For 9 crystals of three elements, the band gaps were computed at the HSE06@PBE level with GPAW. The results are collected in the table. The calculations were performed on structures previously relaxed at the PBE level. The column of mean atomic masses is taken from the formulas and does not stem from the calculations.

| crystal | mean atomic mass (u) | band gap (eV) |
|---|---|---|
| Ba2ZnBi2 (Ibam) | 152 | 0.50 |
| Cd2SeS (Pmn2_1) | 84 | 1.45 |
| TlAu3S2 (C2/m) | 143 | 1.45 |
| SiGe5N8 (F-43m) | 36 | 3.04 |
| Na2PtO3 (Fddd) | 48 | 3.07 |
| GaAlN2 (P-4m2) | 31 | 3.95 |
| Ta2PbO6 (R3) | 74 | 4.74 |
| Mg5ZnO6 (C2/m) | 24 | 5.32 |
| Na6CdCl8 (Fm-3m) | 36 | 5.40 |

Where the mean atomic mass is higher, the band gap is, as a rule, smaller. An exception is formed by Ta2PbO6 and SiGe5N8: the mean atomic mass of Ta2PbO6 (74 u) is higher than that of SiGe5N8 (36 u), yet its band gap (4.74 eV) is larger than that of SiGe5N8 (3.04 eV).

A mean band gap of 4.38 eV is found for the 3 crystals that contain oxygen, compared with 2.63 eV for the remainder. The largest band gap in the table is found for Na6CdCl8 (5.40 eV), the smallest for Ba2ZnBi2 (0.50 eV).